Calculated bulk modulus, volume per atom and shear modulus of crystals of three elements

The table lists the calculated bulk modulus, volume per atom and shear modulus of 11 crystals of three elements. All values were obtained with rigid-ion Morse in LAMMPS 22 Jul 2025.

<table>
<tr><th>crystal</th><th>structure</th><th>bulk modulus (GPa)</th><th>volume per atom (Å³)</th><th>shear modulus (GPa)</th></tr>
<tr><td>Mg4CoO5</td><td>Immm</td><td>167.03</td><td>9.533</td><td>99.87</td></tr>
<tr><td>BaSnO3</td><td>cubic perovskite</td><td>154.10</td><td>14.041</td><td>92.23</td></tr>
<tr><td>ScAl3O6</td><td>R3</td><td>248.81</td><td>9.217</td><td>111.82</td></tr>
<tr><td>TiSiO4</td><td>C222_1</td><td>7.73</td><td>18.947</td><td>25.27</td></tr>
<tr><td>SiGeO4</td><td>Cmmm</td><td>294.71</td><td>8.868</td><td>150.41</td></tr>
<tr><td>CaZn2O3</td><td>C2</td><td>116.25</td><td>13.467</td><td>21.34</td></tr>
<tr><td>MgNiO2</td><td>C2/m</td><td>180.13</td><td>9.356</td><td>107.99</td></tr>
<tr><td>Ca3Zn2O5</td><td>R-3m</td><td>134.94</td><td>11.735</td><td>57.07</td></tr>
<tr><td>SiSn3O8</td><td>R-3</td><td>248.48</td><td>10.281</td><td>111.79</td></tr>
<tr><td>TiSnO4</td><td>I-4m2</td><td>177.96</td><td>12.318</td><td>75.00</td></tr>
<tr><td>BaTiO3</td><td>cubic perovskite</td><td>162.83</td><td>12.825</td><td>87.75</td></tr>
</table>

The volume per atom ranges from 8.868 Å³ for SiGeO4 to 18.947 Å³ for TiSiO4. Where the volume per atom is larger, the bulk modulus is mostly lower. One deviation from the trend is found when BaTiO3 is compared with Ca3Zn2O5: with a larger volume per atom (12.825 Å³ against 11.735 Å³), BaTiO3 nevertheless has a bulk modulus that is higher (162.83 GPa against 134.94 GPa).